# Results for crystals that contain gallium: density, effective electron mass, effective hole mass and band gap

The table lists the density, effective electron mass, effective hole mass and band gap of 9 crystals that contain gallium, calculated with r2SCAN+D4 in the unnamed plane-wave code.

```
crystal,structure,density (g/cm³),electron mass (mₑ),hole mass (mₑ),band gap (eV)
Al2Ga3SbAs4,R3m,4.79,0.081,0.2,0.47
GaBAsN,P-6m2,4.02,0.112,0.1,0.30
Ga2TeSe,P-6m2,5.19,0.133,0.2,0.67
ZnGa2CdCu2S6,P1,4.51,0.168,0.5,0.87
Ga2In5P7,R3m,4.61,0.184,0.2,1.00
Zn2GaNO2,Cmc2_1,5.89,0.187,0.7,1.60
AlGa4InN6,R3,5.96,0.191,0.5,2.20
Ga2Se2S,Imm2,4.61,0.192,1.1,1.85
Ga2BP3,Imm2,3.99,0.335,0.2,1.03
```

AlGa4InN6 has the largest band gap in the table, at 2.20 eV, and GaBAsN the smallest, at 0.30 eV. Crystals with a larger effective electron mass mostly have a larger band gap as well. The tendency does not hold between Ga2BP3 and AlGa4InN6: the effective electron mass is 0.335 mₑ for Ga2BP3 and 0.191 mₑ for AlGa4InN6, but the band gap is 1.03 eV for Ga2BP3 and 2.20 eV for AlGa4InN6, so Ga2BP3 has the smaller band gap.